### Crystals that contain cobalt: maximum atomic spin moments

In this section I turn to 7 crystals that contain cobalt. Their maximum atomic spin moments, as listed below, come from calculations with mTASK that I carried out in VASP. The atomic positions and cell shapes are those obtained by an earlier relaxation with r2SCAN. The column of mean atomic masses stands apart from the others: its values follow from the composition alone.

| crystal | structure | max. spin moment of an atom (μB) | mean atomic mass (u) |
|---|---|---|---|
| CoPtH6 | R-3 | 1.9 | 32.5 |
| CoPtF6 | R-3 | 2.9 | 46.0 |
| CoPtCl6 | R-3 | 2.7 | 58.3 |
| Co3Ni3Ru | R3m | 2.1 | 64.8 |
| Al2CoPd6 | Cm | 2.3 | 83.5 |
| CoPtBr6 | R-3 | 2.7 | 91.7 |
| CoPd8 | I4/mmm | 2.5 | 101.1 |

Of the crystals in the table, CoPtF6 has the largest maximum atomic spin moment, 2.9 μB, and CoPtH6 the smallest, 1.9 μB. The maximum atomic spin moment gives little indication of the mean atomic mass here. The two do not appear to be related in any clear way.